**Values of net spin moment per atom and volume per atom for crystals that contain antimony**

Calculations with PBE+D3(BJ) in VASP gave net spin moment per atom and volume per atom for 7 crystals that contain antimony. The table collects the results. The mean atomic mass is not a calculated result. It follows from the formula.

| crystal | net moment per atom (μB) | volume per atom (Å³) | mean atomic mass (u) |
|---|---|---|---|
| Mn2Sb2Te5 (P-3m1) | 1.07 | 27.530 | 110.2 |
| MnBiSbTe4 (R3m) | 0.71 | 29.766 | 128.0 |
| VSbCl (P3m1) | 0.37 | 20.491 | 69.4 |
| VSbS4 (P6_3/mmc) | 0.15 | 19.332 | 50.2 |
| VSbF8 (C2/m) | 0.10 | 13.637 | 32.5 |
| VSbN2Cl2 (R3m) | 0.05 | 16.230 | 45.3 |
| VSbP2Cl2 (P-6m2) | 0.04 | 21.738 | 50.9 |

Where the mean atomic mass is higher, the volume per atom is usually larger too. One exception is VSbCl. Its mean atomic mass of 69.4 u exceeds the 50.9 u of VSbP2Cl2. Its volume per atom, 20.491 Å³, is nevertheless smaller than the 21.738 Å³ of VSbP2Cl2.